## Computed surface energy and mean nearest-neighbour distance across films with (110) faces

None of the values below were measured. The surface energy and mean nearest-neighbour distance of these 10 films with (110) faces were calculated with MACE-MPA-0 in MACE.

```
crystal       crystal structure    film  surface energy (J/m²)  mean nearest-neighbour distance (Å)
InTl(110)                  Imma   5.6 Å                   0.28                               3.3327
InAs(110)           zinc blende   8.7 Å                   0.45                               2.6514
InP(110)            zinc blende   4.2 Å                   0.49                               2.5082
ZrGeTe4(110)             Cmc2_1  11.5 Å                   0.49                               2.7458
Mg3ZnO4(110)             P4/mmm   8.5 Å                   0.70                               2.1225
Y2Sc3N5(110)             I4/mmm   9.3 Å                   1.08                               2.2313
LuNiSb(110)        half-Heusler  10.9 Å                   1.13                               2.6332
ZrO2(110)              I4_1/amd   8.5 Å                   1.31                               2.0185
Fe2CoNi(110)             P4/mmm   5.4 Å                   2.32                               2.4874
CoNiB(110)                 Fmmm   5.4 Å                   2.87                               2.0399
```

InTl(110) tops the list for mean nearest-neighbour distance with 3.3327 Å, while ZrO2(110) comes last with 2.0185 Å. As a rule, the surface energy falls as the mean nearest-neighbour distance rises in this table. LuNiSb(110) and Mg3ZnO4(110) go against this tendency. LuNiSb(110) has the larger mean nearest-neighbour distance (2.6332 Å against 2.1225 Å), yet its surface energy is higher than that of Mg3ZnO4(110): 1.13 J/m² compared with 0.70 J/m². Take ZrO2(110) and CoNiB(110). Their mean nearest-neighbour distances almost coincide at 2.0185 Å and 2.0399 Å, but their surface energies, 1.31 J/m² and 2.87 J/m², are clearly apart.